# Computed values of maximum zone-centre phonon frequency without LO shift and minimum direct gap for crystals of two elements

The table below contains 8 crystals of two elements, together with their maximum zone-centre phonon frequency without LO shift and minimum direct gap as calculated in Quantum ESPRESSO 7.5 with PBEsol.

```
crystal	structure	max. phonon at Γ, no LO shift (cm⁻¹)	minimum direct gap (eV)
SiO2	Ama2	1188.0	5.7
CsN3	P4/mmm	2128.7	3.9
ZnF2	P3_121	529.2	3.8
MgC2	rutile	1948.2	2.7
GaN	wurtzite	680.1	1.9
NaS	P6_3/mmc	441.3	1.2
Si2Ge	C2/m	497.8	1.0
MgTe2	Pa-3	227.3	0.9
```

Among these crystals, the maximum zone-centre phonon frequency without LO shift of CsN3 is the highest, at 2128.7 cm⁻¹. That of MgTe2 is the lowest, at 227.3 cm⁻¹. Crystals with a higher maximum zone-centre phonon frequency without LO shift tend to have a larger minimum direct gap as well. The tendency does not hold for every pair. For CsN3, the maximum zone-centre phonon frequency without LO shift is higher than for SiO2 (2128.7 cm⁻¹ and 1188.0 cm⁻¹), but the minimum direct gap is smaller (3.9 eV and 5.7 eV).